Calculated minimum direct gap and effective electron mass are given for 13 crystals that contain silicon, using PW91 as implemented in GPAW 26.7.0. The structures used here come from relaxations with PBE. Unlike the other columns, the mean atomic mass comes from the formula alone.

| crystal | structure | minimum direct gap (eV) | mean atomic mass (u) | electron mass (mₑ) |
|---|---|---|---|---|
| Li2CdSiTe4 | I-4 | 1.728 | 83 | 0.6 |
| Hf2SiSnO8 | Cmm2 | 2.755 | 53 | 0.4 |
| Si2SnS6 | C2 | 1.533 | 41 | 0.5 |
| SiGe5N8 | R-3m | 2.113 | 36 | 0.3 |
| SnSiO4 | C2 | 2.462 | 35 | 0.6 |
| GeSiO3 | Amm2 | 2.973 | 30 | 0.6 |
| Si5SnC6 | P3m1 | 2.453 | 28 | 0.5 |
| SiGeO4 | C222_1 | 4.270 | 27 | 0.6 |
| Si7SnC8 | P3m1 | 2.392 | 26 | 0.4 |
| TiSiO4 | F-43m | 4.093 | 23 | 3.8 |
| TiSiO4 | C2 | 3.552 | 23 | 2.2 |
| Si5GeN8 | Pm | 4.101 | 23 | 0.5 |
| Si2CO6 | C222 | 6.140 | 18 | 0.5 |

Crystals with a larger minimum direct gap tend to have a lower mean atomic mass. Compared with Si7SnC8, Hf2SiSnO8 has a larger minimum direct gap (2.755 eV versus 2.392 eV) and yet a higher mean atomic mass (53 u versus 26 u).

Among the 7 crystals that contain oxygen, the mean minimum direct gap is 3.749 eV. For all others it is 2.387 eV. With 6.140 eV, the minimum direct gap of Si2CO6 is the largest in the set. At the other end, Si2SnS6 has 1.533 eV.